Crystals that contain magnesium: elastic constant C13 and band gap

Calculated with r2SCAN in the unnamed code: elastic constant C13 and band gap of 9 crystals that contain magnesium.

```
crystal	C13 (GPa)	band gap (eV)
MgBe3O4 (P3m1)	94.48	5.6
MgZr2As3Cl (P4/mmm)	29.54	0.0
Mg6Se5S (R3)	35.72	3.4
MgHfO3 (P4/mbm)	88.24	2.7
LaMg7 (P4/mmm)	28.03	0.0
BaSr2MgGe2O8 (P-3m1)	45.19	4.7
MgCd5SeS5 (P31m)	42.71	1.8
Mg5ZnS6 (P4/mmm)	48.13	1.8
MgZnGe2O6 (R3)	91.91	3.8
```

The elastic constant C13 ranges from 28.03 GPa for LaMg7 to 94.48 GPa for MgBe3O4. As a rule, where the band gap is larger, the elastic constant C13 is higher too. Against the trend, Mg6Se5S has a larger band gap than Mg5ZnS6, 3.4 eV against 1.8 eV, and an elastic constant C13 that is lower, 35.72 GPa against 48.13 GPa. Averaged over the 4 crystals that contain oxygen, the elastic constant C13 comes to 79.95 GPa. Over the others it comes to 36.83 GPa.